# Band gap and ionisation energy calculated for films that contain cadmium

Using CP2K with LDA, we computed the band gap and ionisation energy of 6 films that contain cadmium, and the table reports the results. The crystal structures had been relaxed with HSE06 before these calculations.

```json
[
  {"crystal": "Zn4CdTeSe4(010)", "crystal structure": "Imm2", "film": "8.2 Å", "band gap (eV)": 1.1, "ionisation energy (eV)": 5.196},
  {"crystal": "Mg2CdSeS2(100)", "crystal structure": "Cmc2_1", "film": "6.2 Å", "band gap (eV)": 2.5, "ionisation energy (eV)": 6.113},
  {"crystal": "Zn2Cd3Te3S2(11-20)", "crystal structure": "R3m", "film": "4.3 Å", "band gap (eV)": 2.2, "ionisation energy (eV)": 5.820},
  {"crystal": "Cd2SiSnP4(100)", "crystal structure": "I-4", "film": "5.8 Å", "band gap (eV)": 0.9, "ionisation energy (eV)": 4.981},
  {"crystal": "Cd3Hg2SeS4(100)", "crystal structure": "I-4m2", "film": "6.3 Å", "band gap (eV)": 1.0, "ionisation energy (eV)": 5.566},
  {"crystal": "Mg2ZnCdO4(11-20)", "crystal structure": "P3m1", "film": "6.7 Å", "band gap (eV)": 1.5, "ionisation energy (eV)": 5.871}
]
```

Of all entries, Mg2CdSeS2(100) shows the largest band gap and Cd2SiSnP4(100) the smallest, at 2.5 eV and 0.9 eV respectively. Crystals with a larger band gap tend to have a higher ionisation energy as well, although the trend is not strict. Compared with Cd3Hg2SeS4(100), Zn4CdTeSe4(010) has a larger band gap (1.1 eV versus 1.0 eV) but an ionisation energy that is lower (5.196 eV versus 5.566 eV), contrary to the general tendency. Averaged over the 3 crystals that contain sulfur, the band gap is 1.9 eV. For the remaining crystals, the average is 1.2 eV.